The table below lists the density, volume per atom and formation energy I have calculated so far for 12 crystals of space group Cm, using LDA in CP2K. The column of mean atomic mass is derived from the formula of each crystal rather than calculated.

```
crystal	density (g/cm³)	volume per atom (Å³)	mean atomic mass (u)	formation energy (eV/atom)
Si7Ge4Pb	4.49	21.4	57.9	0.1027
YSc4AlN6	4.80	11.0	31.6	-2.1483
ScAlInN3	4.93	12.8	38.1	-1.3290
Ga4TeSe2S	5.09	24.3	74.6	-0.5301
AlGa2N3	5.31	10.9	34.7	-1.1273
Ga3AlN4	5.53	11.0	36.5	-1.0474
Ga5InTe6	5.65	30.1	102.4	-0.3240
SiGeSnC3	5.79	12.2	42.6	0.4218
GeSnSb4Te4S4	5.81	26.9	94.1	-0.1908
AlGa2Tl3Se3S3	6.25	24.7	92.7	-0.4258
BiSbTeSe2	7.22	28.3	123.3	-0.2477
ZnHg3Te2Se2	7.68	29.2	135.0	-0.2415
```

Broadly, a crystal with a larger volume per atom also has a higher mean atomic mass in these results. The trend does not hold for YSc4AlN6 and AlGa2N3. Although the volume per atom of YSc4AlN6 is larger (11.0 Å³ compared with 10.9 Å³), its mean atomic mass of 31.6 u is lower than the 34.7 u of AlGa2N3. Of the crystals in the table, Ga5InTe6 has the largest volume per atom (30.1 Å³) and AlGa2N3 the smallest volume per atom (10.9 Å³). Calculations of this kind do not show whether all of these crystals can be made, and some of them exist only on paper.